**Density of states near the Fermi level and Fermi velocity for a set of crystals that contain tin**

The table below lists the density of states near the Fermi level and Fermi velocity of 11 crystals that contain tin, calculated with MS2 in GPAW 26.7.0. The crystal structures were relaxed beforehand with PBE, a different method from the one used for these calculations. The column with the mean atomic mass was not calculated in the simulations but taken from the formula of each crystal.

| crystal | structure | DOS within 0.2 eV of the Fermi level (states/eV per atom) | mean Fermi velocity (×10⁵ m/s) | mean atomic mass (u) |
|---|---|---|---|---|
| Pt3Sn | Cu3Au type | 0.31 | 3.0 | 176.0 |
| PtSn2 | fluorite | 0.35 | 8.9 | 144.2 |
| GeSn2Pb | P3m1 | 0.21 | 4.1 | 129.3 |
| BaSn | Cmcm | 0.37 | 3.5 | 128.0 |
| CuAuSn2 | P-3m1 | 0.33 | 11.2 | 124.5 |
| Ag3Sn | Cu3Au type | 0.31 | 11.5 | 110.6 |
| GeSn | Fmmm | 0.39 | 9.0 | 95.7 |
| CdSnSeS | P4/mmm | 0.17 | 7.1 | 85.5 |
| SiSn | P-3m1 | 0.24 | 4.4 | 73.4 |
| Ti3Sn | Cu3Au type | 1.26 | 1.9 | 65.6 |
| CdSnN2 | R3m | 0.16 | 1.9 | 64.8 |

PtSn2 and GeSn have nearly the same Fermi velocity (8.9 ×10⁵ m/s and 9.0 ×10⁵ m/s), but their mean atomic mass differs clearly: 144.2 u against 95.7 u. No clear connection between the Fermi velocity and the mean atomic mass can be seen in this table.